Crystals that contain silicon: calculated density of states near the Fermi level and formation energy

In this example we consider 15 crystals that contain silicon. For each of them the density of states near the Fermi level and formation energy were calculated at the LDA level using CP2K, and the results are collected in the following table.

| crystal | structure | DOS within 0.2 eV of the Fermi level (states/eV per atom) | formation energy (eV/atom) |
|---|---|---|---|
| SiSnSb2 | R3m | 0.120 | 0.269 |
| CoNiSi2Sb2 | R3m | 0.458 | −0.001 |
| SiGe2Sn | P3m1 | 0.044 | 0.098 |
| NaLaNi4Si2 | P-6m2 | 0.680 | −0.396 |
| Si4GeC | Imm2 | 0.028 | 0.310 |
| GaSiGeO6 | P2 | 0.853 | −1.949 |
| TiSiN2F2 | Cmmm | 0.412 | −1.908 |
| Si4C | R-3m | 0.153 | 0.304 |
| Na6SiSe | P-6m2 | 0.266 | −0.283 |
| SiPbN2F2 | Cmmm | 0.391 | −1.041 |
| Si2GeC2 | R3m | 0.208 | 0.596 |
| CoNiSi2P2 | R3m | 0.413 | −0.314 |
| SiSn2C | P-4m2 | 0.064 | 0.714 |
| Si3Sn2 | Imm2 | 0.054 | 0.138 |
| Zr2SiAs | Pmn2_1 | 0.431 | −0.967 |

- Of the crystals in the table, GaSiGeO6 has the highest density of states near the Fermi level, 0.853 states/eV per atom, and Si4GeC has the lowest, 0.028 states/eV per atom.
- When we compare density of states near the Fermi level and formation energy, we find that they tend to move in opposite directions: a higher density of states near the Fermi level mostly goes with a lower formation energy.
- The trend does not hold for Si2GeC2 and SiGe2Sn. Although the density of states near the Fermi level of Si2GeC2 is higher (0.208 states/eV per atom compared with 0.044 states/eV per atom), its formation energy of 0.596 eV/atom is higher than the 0.098 eV/atom of SiGe2Sn.
- The crystals TiSiN2F2 and CoNiSi2P2 agree closely in density of states near the Fermi level (0.412 states/eV per atom against 0.413 states/eV per atom) but differ markedly in formation energy (−1.908 eV/atom against −0.314 eV/atom).